Results for crystals of space group P3m1 that contain arsenic: band gaps

The values in the table come from PW91 calculations in PySCF and give the band gaps of 7 crystals of space group P3m1 that contain arsenic. We use crystal structures that were relaxed beforehand with PBEsol. The column for mean atomic mass comes from the formula alone and not from the calculations.

| crystal | mean atomic mass (u) | band gap (eV) |
|---|---|---|
| Al2AsP | 39.96 | 1.78 |
| AlGa3As2P2 | 55.99 | 0.86 |
| Al3SbAs2 | 58.76 | 0.74 |
| Ga3AlAs4 | 66.98 | 0.65 |
| Al2SbAs | 62.66 | 0.34 |
| Ga3SbAs2 | 80.13 | 0.00 |
| In3SbAs2 | 102.68 | 0.00 |

The 4 crystals that contain antimony have a mean band gap of 0.27 eV, the others a mean of 1.10 eV. Where the mean atomic mass is higher, the band gap is mostly smaller. Compared with Al2SbAs, Ga3AlAs4 has a higher mean atomic mass, 66.98 u against 62.66 u, but a band gap that is larger, 0.65 eV against 0.34 eV.